This data set lists the work function and mean nearest-neighbour distance of 7 films with (110) faces, all calculated with PBE in VASP.

```
crystal,crystal structure,film,work function (eV),mean nearest-neighbour distance (Å)
Rb2NaBi3(110),–,"7 Å, Rb at the surface",2.24,3.451
TiN(110),rock salt,9.0 Å,3.08,2.051
Li2MgCd(110),Heusler,11.8 Å,3.67,2.862
Ni3Sn4(110),C2/m,7.8 Å,4.43,2.558
AlNi(110),–,"10 Å, Al at the surface",4.76,2.464
MgAlPd2(110),–,"9 Å, Al at the surface",4.77,2.652
WMo(110),–,"9 Å, W at the surface",4.86,2.689
```

In this table, the mean nearest-neighbour distance and the work function show no clear relation to each other. Of all crystals in the table, WMo(110) has the largest work function (4.86 eV) and Rb2NaBi3(110) the smallest (2.24 eV).